**Sheets that contain oxygen compared by band gap and ionisation energy**

For 12 sheets that contain oxygen, band gap and ionisation energy were calculated with PBE+D3(BJ) in CP2K and are tabulated below.

```
crystal                   form  band gap (eV)  ionisation energy (eV)
LiIO4             single layer            2.0                   8.634
AlOF                  3 layers            5.6                   8.255
IO3                   2 layers            1.6                   8.408
LiPH2O2           single layer            5.8                   6.322
Tl2O      parallel, Tl over Tl            0.5                   4.500
MgSn2O3               2 layers            0.5                   3.988
NaBH4O4               2 layers            5.0                   5.779
As2O3                 2 layers            3.6                   6.003
Bi2S2O            single layer            1.0                   5.186
Hg6Si2O7              2 layers            1.7                   5.838
H3OF              single layer            7.8                   8.854
Li2TeO3               2 layers            3.3                   5.343
```

The ionisation energy is highest for H3OF, at 8.854 eV, and lowest for MgSn2O3, at 3.988 eV. Crystals with a higher ionisation energy mostly have a larger band gap as well. Counter to this, the band gap of IO3 (1.6 eV) is smaller than that of NaBH4O4 (5.0 eV), although IO3 has the higher ionisation energy (8.408 eV against 5.779 eV). A further exception is LiIO4: its ionisation energy is higher than that of LiPH2O2 (8.634 eV vs. 6.322 eV), yet its band gap is smaller (2.0 eV vs. 5.8 eV). AlOF and IO3 have nearly the same ionisation energy (8.255 eV and 8.408 eV) but clearly different band gaps (5.6 eV and 1.6 eV).